## Substitution energy and distance to the site's neighbours in antimony-doped crystals, computed values

The table lists 19 antimony-doped crystals. For each one it gives the substitution energy and distance to the site's neighbours. All values were calculated with PET-OMat-S+D3(BJ) in UPET 0.3.1.

| crystal | crystal structure | defect | substitution energy (eV) | mean distance to neighbours (Å) |
|---|---|---|---|---|
| PtSnS4 | P-3m1 | Sb-doped, cell of 24 atoms | 0.77 | 2.64 |
| WMoS4 | P-6m2 | Sb-doped, cell of 24 atoms | 5.36 | 2.53 |
| OsAs2 | Pnnm | Sb-doped, cell of 24 atoms | 0.50 | 2.59 |
| HfSeS | P3m1 | Sb-doped, cell of 27 atoms | 4.11 | 2.71 |
| MgCdSn2O6 | R3 | Sb-doped, cell of 40 atoms | 1.09 | 2.33 |
| ZrHf2SeS5 | P3m1 | Sb-doped, cell of 36 atoms | 2.46 | 2.94 |
| WMoTeSe3 | P3m1 | Sb-doped, cell of 24 atoms | 0.69 | 2.73 |
| CdTe | P3_121 | Sb-doped, cell of 24 atoms | 1.17 | 2.76 |
| SnSeS | P3m1 | Sb-doped, −1.2% biaxial strain in the (0001) plane, cell of 27 atoms | 1.67 | 2.90 |
| InCuSe2 | I-42d | Sb-doped, cell of 32 atoms | 2.26 | 2.82 |
| Ga2S3 | Cc | Sb-doped, cell of 40 atoms | 2.49 | 2.60 |
| In4TeSe2S | P3m1 | Sb-doped, cell of 32 atoms | 1.64 | 2.79 |
| ZrO2 | P4_2/nmc | Sb-doped, cell of 24 atoms | 7.23 | 2.09 |
| BiSe | P-3m1 | Sb-doped, cell of 36 atoms | 0.29 | 2.92 |
| TiSnSeS3 | P3m1 | Sb-doped, cell of 24 atoms | 1.78 | 2.84 |
| Ge2SnO6 | C2/c | Sb-doped, cell of 36 atoms | 1.55 | 2.07 |
| Ga2TeSe | P-6m2 | Sb-doped, cell of 32 atoms | 1.12 | 2.62 |
| CaZn2As2 | P-3m1 | Sb-doped, cell of 30 atoms | 2.51 | 2.77 |
| Zr2SeS3 | P3m1 | Sb-doped, cell of 24 atoms | 3.00 | 2.92 |

The distance to the site's neighbours is largest for Sb-doped ZrHf2SeS5 (2.94 Å) and smallest for Sb-doped Ge2SnO6 (2.07 Å). Knowing the substitution energy of a crystal in this table does not help you guess its distance to the site's neighbours. The mean distance to the site's neighbours is 2.16 Å for the 3 crystals that contain oxygen. It is 2.75 Å for the remaining crystals.

Each defect is neutral. Its energy counts atoms that are exchanged with the pure elements.